Point defects in crystals that contain oxygen: maximum gap near the Fermi level and maximum atomic spin moment

Calculated maximum gap near the Fermi level and maximum atomic spin moment of 6 point defects in crystals that contain oxygen (optPBE-vdW, VASP). Before these calculations, each structure was relaxed with r2SCAN.

```
crystal      crystal structure                             defect  max. gap near the Fermi level (eV)  max. spin moment of an atom (μB)
SiO2                     I-42d                             25% Li                                 3.7                             0.589
Sr3V2O8                   R-3m         Rb-doped, cell of 52 atoms                                 3.6                             0.060
Ba3MgTaNbO9               P3m1  Nb interstitial, cell of 31 atoms                                 1.5                             1.606
SrRuP2O8                  C2/m         As-doped, cell of 36 atoms                                 1.1                             1.404
Ba2TiPbO6                Fm-3m          N-doped, cell of 30 atoms                                 0.6                             0.541
CuMoO4                     P-1          F-doped, cell of 24 atoms                                 0.5                             0.520
```

The largest maximum atomic spin moment belongs to the Nb interstitial in Ba3MgTaNbO9, at 1.606 μB. The smallest maximum atomic spin moment belongs to Rb-doped Sr3V2O8, at 0.060 μB. The maximum atomic spin moment does not follow the maximum gap near the Fermi level in any clear way here.